This table covers 9 point defects in crystals that contain nitrogen. Their defect formation energy and density of states near the Fermi level were calculated in VASP 6.6.1 at the LDA level.

```
crystal    crystal structure                                      defect  defect formation energy (eV)  DOS within 0.4 eV of the Fermi level (states/eV per atom)
Cu2IN                  I-4m2                Cu vacancy, cell of 35 atoms                           1.7                                                      0.623
Ti4ZnSnN2              P-6m2           Ti interstitial, cell of 33 atoms                           0.8                                                      0.595
WMo3N4                 P-6m2  Mo vacancy (site 2 of 2), cell of 31 atoms                           0.3                                                      0.378
ZrTiN2                P4/mmm         Zr-on-Ti antisite, cell of 32 atoms                          -0.2                                                      0.369
HfNbCN                   R3m                 N vacancy, cell of 27 atoms                           3.0                                                      0.338
TaNbCN                   R3m            B interstitial, cell of 29 atoms                           3.7                                                      0.312
Ti2CN                   R-3m                 N vacancy, cell of 27 atoms                           3.1                                                      0.288
ZrNbCN                   R3m                Zr vacancy, cell of 27 atoms                           4.8                                                      0.267
Al2Ga2PN3               Pmm2   N vacancy (site 2 of 3), cell of 31 atoms                           4.2                                                      0.109
```

The highest density of states near the Fermi level in the table belongs to the Cu vacancy in Cu2IN (0.623 states/eV per atom), the lowest to the N vacancy in Al2Ga2PN3 (0.109 states/eV per atom). Broadly, a higher defect formation energy goes with a lower density of states near the Fermi level in this set. Compare the Cu vacancy in Cu2IN and the Zr-on-Ti antisite in ZrTiN2: the Cu vacancy in Cu2IN has the higher defect formation energy, 1.7 eV against -0.2 eV, yet its density of states near the Fermi level of 0.623 states/eV per atom is higher than the 0.369 states/eV per atom found for the Zr-on-Ti antisite in ZrTiN2.

Each defect is neutral, with its energy given for atoms exchanged with the pure elements.